## Calculated minimum optical phonon frequency, volume per atom and maximum zone-centre phonon frequency without LO shift of crystals that contain zinc

The table below gives the calculated minimum optical phonon frequency, volume per atom and maximum zone-centre phonon frequency without LO shift of 9 crystals that contain zinc, obtained with PBEsol+D3(BJ) in SIESTA 5.4.2. Note on the columns: the mean atomic mass is taken from the formula, not calculated.

```
crystal,structure,min. optical phonon at Γ (cm⁻¹),mean atomic mass (u),volume per atom (Å³),"max. phonon at Γ, no LO shift (cm⁻¹)"
Mg3ZnO4,Cmmm,179,25.29,9.314,570.2
Zn2PBr,P3m1,61,60.41,22.466,373.2
CaMgZn4As4,P2/m,58,62.56,18.941,257.1
ZnAlAsSe,R3m,56,61.56,22.443,385.0
MgZnSe2,P3m1,49,61.91,24.156,313.1
ZnTe,wurtzite,31,96.49,27.842,200.9
Zn2TeS,P6_3mc,31,72.60,23.134,346.7
ZnHgSe2,P-4m2,20,105.98,24.592,247.9
Zn2HgTe2Se,I-4m2,17,110.92,28.009,212.4
```

The volume per atom ranges from 9.314 Å³ for Mg3ZnO4 to 28.009 Å³ for Zn2HgTe2Se. In most cases a crystal with a higher minimum optical phonon frequency has a smaller volume per atom. One exception is Zn2PBr, whose minimum optical phonon frequency of 61 cm⁻¹ is higher than the 58 cm⁻¹ of CaMgZn4As4, whilst its volume per atom, 22.466 Å³, is larger than 18.941 Å³.